The table below holds calculated values of mean nearest-neighbour distance, density, Young's modulus and formation energy for 10 crystals of space group Fmm2 that contain germanium. All of them come from PET-OMAD-S runs in UPET 0.3.1.

<table>
<tr><th>crystal</th><th>mean nearest-neighbour distance (Å)</th><th>density (g/cm³)</th><th>Young's modulus (GPa)</th><th>formation energy (eV/atom)</th></tr>
<tr><td>W3Si4Ge2</td><td>2.60</td><td>10.75</td><td>377.99</td><td>-0.29</td></tr>
<tr><td>W3Si5Ge</td><td>2.59</td><td>10.35</td><td>390.41</td><td>-0.36</td></tr>
<tr><td>W2MoSi4Ge2</td><td>2.60</td><td>9.60</td><td>369.40</td><td>-0.34</td></tr>
<tr><td>SiGe2Sn2Pb3</td><td>2.68</td><td>6.74</td><td>45.99</td><td>0.22</td></tr>
<tr><td>Si2Ge2Sn3Pb</td><td>2.56</td><td>5.63</td><td>53.99</td><td>0.16</td></tr>
<tr><td>Si2Ge4SnPb</td><td>2.50</td><td>5.50</td><td>73.17</td><td>0.15</td></tr>
<tr><td>Si3Ge2Sn2Pb</td><td>2.48</td><td>5.35</td><td>68.67</td><td>0.16</td></tr>
<tr><td>Ge3Sn</td><td>2.51</td><td>5.15</td><td>53.66</td><td>0.12</td></tr>
<tr><td>Si2GeSn</td><td>2.44</td><td>4.07</td><td>72.81</td><td>0.17</td></tr>
<tr><td>Si3Ge</td><td>2.36</td><td>2.99</td><td>87.03</td><td>0.11</td></tr>
</table>

The formation energy and the Young's modulus largely move in opposite directions. Si2GeSn breaks the pattern relative to Ge3Sn. Its formation energy is higher (0.17 eV/atom against 0.12 eV/atom), and still its Young's modulus is higher (72.81 GPa against 53.66 GPa). The Young's modulus peaks at 390.41 GPa for W3Si5Ge and bottoms out at 45.99 GPa for SiGe2Sn2Pb3. Averaged over the 3 crystals that contain tungsten, the Young's modulus is 379.27 GPa. The remaining crystals average 65.05 GPa.